This table holds maximum shift of a host atom and outward shift of the neighbours of 8 point defects in crystals that contain indium. None of it is measured. I calculated everything with PET-OMat-S+D3(BJ) in UPET.

```
crystal     crystal structure                                                                 defect  max. shift of a host atom (Å)  mean outward shift of neighbours (Å)
Al2InN3                    Cm                              N vacancy (site 1 of 6), cell of 35 atoms                           0.50                                   0.0
Ga3InAs4                 Amm2                   As vacancy (next to 2 Ga and 2 In), cell of 31 atoms                           0.58                                  -0.3
GaInP2                   P3m1                                           In vacancy, cell of 35 atoms                           0.54                                  -0.4
InN                  wurtzite  N vacancy, −1.5% biaxial strain in the (0001) plane, cell of 35 atoms                           0.11                                  -0.1
GaInCu2O4                Pmma                                           Ga vacancy, cell of 31 atoms                           0.22                                   0.2
Al2GaIn2P5              I-4m2                             P vacancy (next to 4 Al), cell of 29 atoms                           0.18                                  -0.2
YSc5In2N8                 R3m                             In vacancy (site 2 of 2), cell of 47 atoms                           0.11                                   0.1
GaIn3TeSe3               P3m1                             In vacancy (site 1 of 3), cell of 31 atoms                           1.31                                  -0.8
```

Crystals with a larger maximum shift of a host atom mostly have a smaller outward shift of the neighbours. Compare the Ga vacancy in GaInCu2O4 and the N vacancy in InN. The maximum shift of a host atom of the Ga vacancy in GaInCu2O4 is larger (0.22 Å against 0.11 Å), but its outward shift of the neighbours, 0.2 Å, is larger than that of the N vacancy in InN, -0.1 Å.